For 12 sheets that contain selenium, the table gives the minimum direct gap and mean nearest-neighbour distance that GPAW yields at the PBEsol level.

| crystal | minimum direct gap (eV) | mean nearest-neighbour distance (Å) |
|---|---|---|
| ScSb3Te3Se3 | 1.2 | 2.7893 |
| Pt2SnSe6 | 1.3 | 2.5197 |
| Ga3In3Se4S2 | 1.8 | 2.4706 |
| Ti2SeS3 | 0.4 | 2.4178 |
| Hf2SeS3 | 0.8 | 2.5499 |
| Sb2AsPSe8 | 0.4 | 2.3261 |
| Zr2SeS3 | 0.7 | 2.5616 |
| In4Te2SeS | 1.0 | 2.6840 |
| AgBiP2Se6 | 1.5 | 2.3271 |
| GeSeS | 0.7 | 2.4643 |
| As2Te2Se | 1.1 | 2.6194 |
| AlGaIn2Se6 | 1.1 | 2.4837 |

Ga3In3Se4S2 and AlGaIn2Se6 have nearly the same mean nearest-neighbour distance (2.4706 Å and 2.4837 Å) but clearly different values of the minimum direct gap (1.8 eV and 1.1 eV). The minimum direct gap does not follow the mean nearest-neighbour distance in any clear way here. The mean minimum direct gap reaches 1.3 eV among the 3 crystals that contain indium and 0.9 eV among the rest.